### Point defects in crystals that contain selenium, density of states near the Fermi level, change in volume per atom and distance to the site's neighbours

Values for density of states near the Fermi level, change in volume per atom and distance to the site's neighbours of 6 point defects in crystals that contain selenium come from PBE calculations run in the unnamed code.

\begin{tabular}{lrrrrr}
\hline
crystal & crystal structure & defect & DOS within 0.4 eV of the Fermi level (states/eV per atom) & change in volume (\%) & mean distance to neighbours (Å) \\
\hline
GaInSe3 & R3c & 12.5\% Ge & 0.097 & 0.54 & 2.7247 \\
ScGa2InSe6 & P-3m1 & Cl-doped, cell of 30 atoms & 0.374 & 0.49 & 2.5970 \\
FeCuSeO & P3m1 & 25\% Cl & 0.691 & -0.72 & 2.5602 \\
Cu3Se2S & Cmcm & Cl-doped, cell of 36 atoms & 0.445 & 0.58 & 2.5479 \\
Cu2Se & Cmcm & 25\% As & 0.190 & -1.11 & 2.3794 \\
MnNiTeSe & P3m1 & 25\% P & 0.629 & -5.30 & 2.3017 \\
\hline
\end{tabular}

Cl-doped Cu3Se2S has the largest change in volume per atom (0.58 %), MnNiTeSe with 25% P the smallest (-5.30 %). A larger change in volume per atom usually goes with a larger distance to the site's neighbours. One exception is Cl-doped Cu3Se2S. Its change in volume per atom is larger than that of Cl-doped ScGa2InSe6 (0.58 % vs 0.49 %), but its distance to the site's neighbours is smaller (2.5479 Å vs 2.5970 Å).